# Computed change in volume per atom, distance to the site's neighbours and density of states near the Fermi level for point defects in crystals that contain nitrogen

Calculated values of the change in volume per atom, distance to the site's neighbours and density of states near the Fermi level are reported here for 15 point defects in crystals that contain nitrogen. All calculations used r2SCAN as implemented in the unnamed plane-wave code.

| crystal | crystal structure | defect | change in volume (%) | mean distance to neighbours (Å) | DOS within 0.4 eV of the Fermi level (states/eV per atom) |
|---|---|---|---|---|---|
| Zr2Ti3N5 | R-3m | 5% O | 0.22 | 2.24 | 0.379 |
| ZrHf5TiN7 | R3m | 6.67% Bi | 2.49 | 2.46 | 0.308 |
| ZrHf3Mo2N6 | R3 | Na-doped, cell of 48 atoms | 0.64 | 2.37 | 0.402 |
| WMo3N4 | P3m1 | 4.17% O | 0.25 | 2.25 | 0.403 |
| TiTaCN | R3m | F-doped, cell of 28 atoms | 1.38 | 2.41 | 0.356 |
| Hf2Ti5N7 | C2/m | 7.14% C | 0.45 | 2.13 | 0.373 |
| Hf3Ti2N5 | R-3m | 8.33% Zr | 0.21 | 2.27 | 0.347 |
| Zr2HfTi2N5 | Cm | B-doped, cell of 30 atoms | 1.20 | 2.26 | 0.356 |
| Hf3CN2 | Immm | Cl-doped, cell of 30 atoms | 2.72 | 2.53 | 0.274 |
| WN | WC type | 12.5% B | 0.99 | 2.19 | 0.436 |
| NbN | WC type | Li-doped, cell of 36 atoms | -0.80 | 2.29 | 0.216 |
| Sc3InN2 | P6_3/mmc | 6.25% P | 2.37 | 2.42 | 0.303 |
| Hf4CN2 | I4/mmm | S-doped, cell of 35 atoms | 2.62 | 2.45 | 0.404 |
| Zr3HfCN3 | Pmmm | Mo-doped, cell of 32 atoms | -0.81 | 2.34 | 0.258 |
| Zr4HfTiN6 | Cm | 16.7% Se | 12.02 | 2.56 | 0.372 |

Distance to the site's neighbours and change in volume per atom broadly go together in this set, with a larger distance to the site's neighbours usually matched by a larger change in volume per atom. The tendency does not hold for Mo-doped Zr3HfCN3 compared with WN with 12.5% B. Although the distance to the site's neighbours of Mo-doped Zr3HfCN3 is larger, 2.34 Å as opposed to 2.19 Å, its change in volume per atom of -0.81 % is smaller than the 0.99 % of WN with 12.5% B. Among the crystals listed, Zr4HfTiN6 with 16.7% Se has the largest distance to the site's neighbours (2.56 Å) and Hf2Ti5N7 with 7.14% C the smallest (2.13 Å).